This table lists 9 crystals that contain oxygen. For each one it gives the shear modulus and elastic constant C12. All values were calculated with MACE-MPA-0 in MACE 0.3.16.

```
crystal           structure  shear modulus (GPa)  C12 (GPa)
GdGaO3     cubic perovskite                87.14     123.31
TiNi2SnO6                R3                79.41     137.80
NbV2O6                P-3m1                75.60     155.44
ScAl2BiO6             P-3m1                70.35     123.61
MgSc4CdO8             F-43m                59.79     107.71
BaSrRu2O6            P4/mmm                58.91     134.98
HfAl2CdO6             P-3m1                58.82     116.39
AlInCd2O5          P6_3/mmc                33.63      95.92
Zn3CdO4               P-43m                32.87     104.60
```

Put the shear modulus next to the elastic constant C12. Mostly, when one goes up, so does the other. The trend isn't perfect. Compare GdGaO3 with NbV2O6. Shear modulus: 87.14 GPa and 75.60 GPa. Elastic constant C12: 123.31 GPa and 155.44 GPa. So GdGaO3 has the higher shear modulus, but its elastic constant C12 is lower. Split the table. The 4 crystals that contain cadmium have a mean shear modulus of 46.28 GPa. The others have 74.28 GPa. Here's a pair worth a look. Shear modulus: 59.79 GPa for MgSc4CdO8, 58.91 GPa for BaSrRu2O6. Close. Elastic constant C12: 107.71 GPa and 134.98 GPa. Not close.